# Calculated transverse speed of sound and elastic constant C11 of crystals that contain hafnium

SevenNet-0 calculations in SevenNet give the transverse speed of sound and elastic constant C11 of the 12 crystals that contain hafnium listed here.

| crystal | structure | transverse speed of sound (km/s) | C11 (GPa) |
|---|---|---|---|
| Hf2Cu3 | P4/nmm | 1.56 | 156.8 |
| HfTiC2 | R3m | 2.10 | 215.5 |
| Hf2TeN2 | P-3m1 | 2.20 | 215.0 |
| Hf2TiP2O | I4/mmm | 2.70 | 229.4 |
| HfSiC2 | P6_3mc | 3.04 | 313.2 |
| ZrHfAsC | P4/mmm | 3.05 | 251.3 |
| HfTi2MoN4 | P4mm | 3.13 | 418.4 |
| ZrHf2TiN4 | R3m | 3.17 | 409.8 |
| ZrHfN2 | P-3m1 | 3.21 | 387.7 |
| Hf2SiGeO8 | I-4m2 | 3.55 | 365.7 |
| Hf2TiC3 | P-3m1 | 3.73 | 440.9 |
| HfSi2SnO8 | I-4m2 | 3.89 | 359.3 |

As a rule, where the elastic constant C11 is higher, the transverse speed of sound is higher too. One exception is HfTi2MoN4. Its elastic constant C11 is higher than that of HfSi2SnO8, 418.4 GPa against 359.3 GPa, but its transverse speed of sound is lower, 3.13 km/s against 3.89 km/s.